Using VASP with r2SCAN, the distance to the site's neighbours, change in volume per atom and maximum gap near the Fermi level were calculated for 20 point defects in crystals that contain oxygen, and the results are collected below.

| crystal | crystal structure | defect | mean distance to neighbours (Å) | change in volume (%) | max. gap near the Fermi level (eV) |
|---|---|---|---|---|---|
| LiO | P6_3/mmc | K-doped, cell of 32 atoms | 2.297 | 11.5 | 2.520 |
| SiGe3O8 | C2 | Sb-doped, cell of 24 atoms | 1.978 | 6.6 | 1.828 |
| MgZn5O6 | R3 | 8.33% Cl | 2.457 | 6.1 | 1.527 |
| TiVO3 | R3c | 25% Pb | 2.503 | 5.9 | 0.284 |
| Li3PO4 | Pmn2_1 | S-doped, cell of 32 atoms | 1.989 | 5.8 | 5.634 |
| MgO | rock salt | Lu-doped, cell of 54 atoms | 2.182 | 3.8 | 5.310 |
| Mg4Zn3O7 | R-3m | 11.1% In | 2.214 | 3.0 | 2.418 |
| MgZn4O5 | R3m | 25% Ga | 1.968 | 2.8 | 0.258 |
| WO3 | P4/nmm | 12.5% Hf | 2.017 | 2.2 | 1.492 |
| Zr3HfO8 | P-4m2 | 16.7% Y | 2.260 | 2.1 | 4.663 |
| SrHfO3 | cubic perovskite | Bi-doped, cell of 40 atoms | 2.139 | 2.1 | 1.311 |
| GdVO4 | I4_1/amd | 25% W | 1.804 | 2.0 | 3.127 |
| YAlO3 | R-3c | 16.7% N | 1.926 | 1.9 | 3.139 |
| ThTi2O6 | C2/c | Hf-doped, cell of 36 atoms | 2.059 | 1.3 | 3.688 |
| MgZnO2 | Cm | 25% Fe | 1.994 | 0.5 | 1.085 |
| TaVO5 | Pmm2 | 5% N | 1.690 | 0.2 | 0.252 |
| Ta2O5 | Cmmm | 10% H | 1.916 | -0.3 | 2.857 |
| ZrO2 | P4_2/nmc | 25% Ta | 1.986 | -0.3 | 3.762 |
| ZnO | zinc blende | 25% H | 1.942 | -0.8 | 2.510 |
| CdO | wurtzite | Al-doped, −1% biaxial strain in the (0001) plane, cell of 36 atoms | 1.800 | -2.0 | 0.205 |

As a rule, though not without exception, the crystals with a larger distance to the site's neighbours also show a larger change in volume per atom. Zr3HfO8 with 16.7% Y and Sb-doped SiGe3O8 run against this tendency. The distance to the site's neighbours of Zr3HfO8 with 16.7% Y is larger (2.260 Å against 1.978 Å), yet its change in volume per atom is smaller (2.1 % against 6.6 %). The comparison of Hf-doped ThTi2O6 with MgZn4O5 with 25% Ga yields a further exception. Of the two, Hf-doped ThTi2O6 has the larger distance to the site's neighbours, 2.059 Å as opposed to 1.968 Å. Its change in volume per atom, however, is smaller: 1.3 % for Hf-doped ThTi2O6 against 2.8 % for MgZn4O5 with 25% Ga.